## Density, lattice parameter c, minimum direct gap and volume per atom of crystals of space group I4_1/a

Each row gives one of 9 crystals of space group I4_1/a. The columns hold the density, lattice parameter c, minimum direct gap and volume per atom, as calculated with r2SCAN+SOC in the unnamed code.

| crystal | density (g/cm³) | c (Å) | minimum direct gap (eV) | volume per atom (Å³) |
|---|---|---|---|---|
| SrWS4 | 4.183 | 15.6222 | 1.501 | 26.44 |
| CaWS4 | 3.994 | 15.1118 | 1.195 | 24.41 |
| BaMoO4 | 4.909 | 12.7541 | 4.498 | 16.76 |
| MoPbO4 | 6.804 | 12.0542 | 2.989 | 14.93 |
| SrMoO4 | 4.686 | 11.9839 | 4.157 | 14.62 |
| AgTcO4 | 5.525 | 11.5893 | 1.814 | 13.51 |
| CaMoO4 | 4.274 | 11.3825 | 3.800 | 12.95 |
| HfGeO4 | 8.449 | 10.5185 | 5.142 | 10.32 |
| ZrHfO4 | 8.252 | 10.4311 | 4.917 | 11.19 |

Sorting by density roughly sorts by minimum direct gap in the same direction. The match is not exact. MoPbO4 and BaMoO4 do not fit the tendency. The density is 6.804 g/cm³ for MoPbO4 and 4.909 g/cm³ for BaMoO4. The minimum direct gap is 2.989 eV for MoPbO4 and 4.498 eV for BaMoO4, so the minimum direct gap of MoPbO4 is smaller.